# Point defects in crystals that contain niobium: change in volume per atom and distance to the site's neighbours

This entry collects the change in volume per atom and distance to the site's neighbours of 13 point defects in crystals that contain niobium. All values come from MACE-MPA-0 calculations run in MACE 0.3.16.

```
crystal,crystal structure,defect,change in volume (%),mean distance to neighbours (Å)
Nb2N,P-31m,16.7% B,1.3,2.2474
Ta3NbN4,Pmm2,"Zr-doped, cell of 32 atoms",0.7,2.2748
ZrHf3Nb4N8,P-6m2,"O-doped, cell of 32 atoms",0.3,2.2961
NbMoCN,P3m1,25% Sb,5.6,2.3148
NbAsP,C2/m,"Se-doped, cell of 36 atoms",0.8,2.3222
NbN,WC type,12.5% S,5.4,2.3732
TaNb2P3,Fdd2,16.7% Zr,1.0,2.5653
Nb4AsP3,Pmm2,"25% Zr, −2% biaxial strain in the (001) plane",2.7,2.6138
Nb3Ga2,P4/mbm,12.5% Si,-1.0,2.6563
TiNbSi4,F222,25% Zn,2.0,2.8698
Nb,bcc,"Ce-doped, cell of 32 atoms",0.5,2.8946
Nb3Ga,Pm-3n,12.5% Cd,1.2,2.9676
Nb3Ge,Pm-3n,"W-doped, cell of 32 atoms",-0.4,2.9743
```

Plotted against each other, the distance to the site's neighbours and the change in volume per atom of these crystals scatter without a clear trend. Although O-doped ZrHf3Nb4N8 and NbMoCN with 25% Sb are almost equal in distance to the site's neighbours (2.2961 Å and 2.3148 Å), they differ markedly in change in volume per atom (0.3 % and 5.6 %).

The largest change in volume per atom in the set belongs to NbMoCN with 25% Sb (5.6 %), and the smallest belongs to Nb3Ga2 with 12.5% Si (-1.0 %). Averaged over the 5 crystals that contain nitrogen, the change in volume per atom is 2.7 %, against 0.8 % for the rest.